**Point defects in crystals that contain silicon: calculated defect formation energy and gap between filled and empty levels**

Below are defect formation energy and gap between filled and empty levels for 13 point defects in crystals that contain silicon. All numbers come from PBE calculations run in SIESTA.

```
crystal    crystal structure                                             defect  defect formation energy (eV)  gap between filled and empty levels (eV)
Si5Ge6Sn                  Pm                   O interstitial, cell of 25 atoms                          −1.8                                      0.08
SiGe4SnN8               C2/m  Si-on-Ge antisite (4-fold site), cell of 28 atoms                          −1.8                                      1.21
Co4Si3Ge                  R3                Si-on-Ge antisite, cell of 32 atoms                          −1.1                                      0.00
Si3PbO8                   C2                   F interstitial, cell of 25 atoms                           0.0                                      0.99
SiGe                      Cm         Si vacancy (site 3 of 4), cell of 31 atoms                           1.9                                      0.00
SiGe5N8                   Pm          N vacancy (site 3 of 8), cell of 27 atoms                           2.2                                      0.00
TiPtSi          half-Heusler                       Pt vacancy, cell of 23 atoms                           3.3                                      0.64
Si7Ge3                    Cm         Si vacancy (site 3 of 7), cell of 29 atoms                           3.4                                      0.00
HfSi2SnO8               Cmm2          O vacancy (site 3 of 4), cell of 23 atoms                           4.1                                      2.18
LiSiNO                Pca2_1                        N vacancy, cell of 31 atoms                           5.5                                      0.70
SiC              zinc blende                       Si vacancy, cell of 53 atoms                           7.4                                      0.00
Si3Ge3N8                Imm2         Si vacancy (4-fold site), cell of 27 atoms                           8.7                                      0.00
ZrSiO4                I4_1/a                       Si vacancy, cell of 23 atoms                          13.0                                      0.54
```

Mean gap between filled and empty levels: 1.10 eV for the 4 crystals that contain oxygen, 0.21 eV for all others. For these entries, gap between filled and empty levels and defect formation energy appear unrelated.

Defect energies are for neutral defects, with atoms exchanged with the pure elements.